## Table of density of states near the Fermi level, surface energy and mean nearest-neighbour distance: films that contain silicon

This table holds the density of states near the Fermi level, surface energy and mean nearest-neighbour distance of 6 films that contain silicon. All values were computed in the unnamed plane-wave code at the PBEsol level.

```
crystal,crystal structure,film,DOS within 0.2 eV of the Fermi level (states/eV per atom),surface energy (J/m²),mean nearest-neighbour distance (Å)
Si2Ge3C(11-20),P3m1,5.6 Å,0.2,0.76,2.15
BaPtSi3(100),I4mm,11.0 Å,0.4,0.98,2.60
NiSi2(311),fluorite,9.8 Å,0.3,1.57,2.29
PtSi(110),Pnma,9.1 Å,0.3,1.68,2.37
ThOsSi3(100),I4mm,8.4 Å,0.5,1.72,2.50
TiSi(110),Pnma,4.7 Å,0.9,2.05,2.46
```

The largest mean nearest-neighbour distance in the set belongs to BaPtSi3(100) at 2.60 Å, the smallest to Si2Ge3C(11-20) at 2.15 Å. As a tendency, the crystals with the higher densities of states near the Fermi level are also those with the larger mean nearest-neighbour distances, with some exceptions. Compare TiSi(110) and BaPtSi3(100): the density of states near the Fermi level is 0.9 states/eV per atom for TiSi(110) and 0.4 states/eV per atom for BaPtSi3(100), while the mean nearest-neighbour distance is 2.46 Å and 2.60 Å. So here the higher density of states near the Fermi level goes with the smaller mean nearest-neighbour distance.